Using GPAW 26.7.0 at the PBEsol level, we computed the band gaps of 16 crystals that contain zinc. The table collects these results. We did not relax the structures again, since they had already been relaxed with PBE. The mean atomic mass in the table is not a result of the calculations. It follows from the formula alone.

```
crystal        structure  band gap (eV)  mean atomic mass (u)
Mg2ZnSiO5           Cmme            2.3                  24.7
MgZnF4              Cmmm            4.7                  27.6
ZnSiO3               R-3            3.5                  28.3
MgZnO2                Cm            1.8                  30.4
Zn2Al3InO8            Cm            2.0                  32.5
Li2ZnCdP2            R3m            0.8                  42.3
Zn4GeSn3O12           Cm            1.5                  44.1
MgZn2SeS2           P3m1            1.6                  49.7
ZnSnN2              P3m1            0.0                  53.0
MgZnSe2           P4/mmm            0.0                  61.9
Zn3Se2S             P3m1            1.2                  64.4
Zn2CdAsP            P4mm            0.0                  69.8
Zn2Hg2SeS3          Pmm2            0.2                  88.4
ZnPb2S3            P-3m1            0.0                  96.0
ZnCdTeSe             R3m            0.5                  96.1
Zn6Hg4Te5Se4S         Pm            0.0                 109.0
```

Split the table into the 5 crystals that contain oxygen and the rest. The mean band gap is 2.2 eV in the first group and 0.8 eV in the second. Compare the band gap with the mean atomic mass: where the first is larger, the second is usually lower. Compare ZnCdTeSe with ZnSnN2. Although ZnCdTeSe has the larger band gap of the two (0.5 eV against 0.0 eV), its mean atomic mass of 96.1 u is higher than the 53.0 u of ZnSnN2.